Films with (001) faces: minimum direct gap and electron affinity

Calculated values of minimum direct gap and electron affinity for 10 films with (001) faces follow. All runs used HSE06 in VASP. Structure relaxation was done separately, with PBEsol.

| crystal | crystal structure | film | minimum direct gap (eV) | electron affinity (eV) |
|---|---|---|---|---|
| GeSnO4(001) | P-42_1m | 18.3 Å | 1.8 | 5.309 |
| CdS(001) | rock salt | 8.1 Å | 2.5 | 4.688 |
| Hf3S2O4(001) | – | 8 Å, S at the surface | 3.1 | 4.650 |
| PbTe(001) | rock salt | 9.7 Å | 1.2 | 3.536 |
| SiGeSn(001) | C2/m | 5.3 Å, H-capped | 2.0 | 3.290 |
| InAuCl2(001) | – | 9 Å, Au at the surface | 4.1 | 3.261 |
| CaTiO3(001) | Pnma | 10.7 Å | 4.3 | 2.863 |
| KNa2I3(001) | – | 10 Å, Na at the surface | 4.5 | 2.342 |
| LiAlO2(001) | P4_12_12 | 6.3 Å | 5.5 | 2.056 |
| HfO2(001) | rutile | 6.4 Å | 5.8 | 1.883 |

The minimum direct gap ranges from 1.2 eV for PbTe(001) to 5.8 eV for HfO2(001). Crystals with a larger electron affinity mostly have a smaller minimum direct gap. CdS(001) runs against this: its electron affinity is larger than that of PbTe(001) (4.688 eV against 3.536 eV), but its minimum direct gap is larger (2.5 eV against 1.2 eV). SiGeSn(001) and InAuCl2(001) have nearly the same electron affinity (3.290 eV and 3.261 eV) but clearly different minimum direct gap: 2.0 eV against 4.1 eV.